Ionisation energy, electron affinity and band gap of sheets that contain tellurium

Calculated values of the ionisation energy, electron affinity and band gap are reported for 9 sheets that contain tellurium. GPAW was used throughout, with r2SCAN as the method. The atomic positions and cell parameters had been optimized with rev-vdW-DF2 before these calculations were performed.

```
crystal                             form  ionisation energy (eV)  electron affinity (eV)  band gap (eV)
WTeSe                           4 layers                     3.6                     3.2            0.4
Pb2TeSe                     single layer                     4.5                     3.4            1.1
WTe2                parallel, Te over Te                     4.8                     3.6            1.2
WMoTe2Se2                   single layer                     5.0                     3.7            1.4
WMoTe4                      single layer                     4.9                     3.7            1.2
Ge2TeSe                     single layer                     4.4                     3.7            0.6
SnTe                        single layer                     4.6                     3.8            0.8
MoTe2                           4 layers                     4.9                     4.0            0.9
SnSb2Te4   parallel, Te over a deeper Te                     4.7                     4.2            0.5
```

The smallest band gap is obtained for WTeSe, with 0.4 eV, and the largest for WMoTe2Se2, with 1.4 eV. On the whole, crystals with a higher ionisation energy are found to have a larger band gap. A deviation is observed for SnSb2Te4 compared with Pb2TeSe. Its ionisation energy is higher (4.7 eV against 4.5 eV), but its band gap (0.5 eV) is smaller than that of Pb2TeSe (1.1 eV).